**Calculated formation energy, mean nearest-neighbour distance and density of crystals that contain antimony**

Calculations with r2SCAN in VASP 6.6.1 gave the formation energy, mean nearest-neighbour distance and density of the 9 crystals that contain antimony in this table. The mean atomic mass follows directly from the formula and is not a calculated value.

| crystal | formation energy (eV/atom) | mean nearest-neighbour distance (Å) | mean atomic mass (u) | density (g/cm³) |
|---|---|---|---|---|
| Al2SbP (R3m) | -0.4066 | 2.4518 | 52 | 3.47 |
| Mg6AuSb (Amm2) | -0.2025 | 2.8549 | 58 | 4.43 |
| Mg3Sb2 (Pn-3m) | -0.3783 | 2.8661 | 63 | 3.62 |
| Al2Ga2SbAs3 (R3m) | -0.4208 | 2.4797 | 67 | 4.59 |
| Li4AgAuSb2 (P-4m2) | -0.5571 | 2.8199 | 72 | 6.72 |
| Al2In2Sb3N (Cmm2) | -0.1314 | 2.3196 | 83 | 5.29 |
| Ga4Sb3As (I-42m) | -0.2703 | 2.5461 | 90 | 5.48 |
| AlGaIn6Sb6P2 (Imm2) | -0.2453 | 2.6207 | 99 | 5.26 |
| GaIn4Sb5 (I-4) | -0.2388 | 2.7500 | 114 | 5.58 |

No clear link between formation energy and mean nearest-neighbour distance appears in these data. The largest mean nearest-neighbour distance belongs to Mg3Sb2, at 2.8661 Å, and the smallest mean nearest-neighbour distance to Al2In2Sb3N, at 2.3196 Å.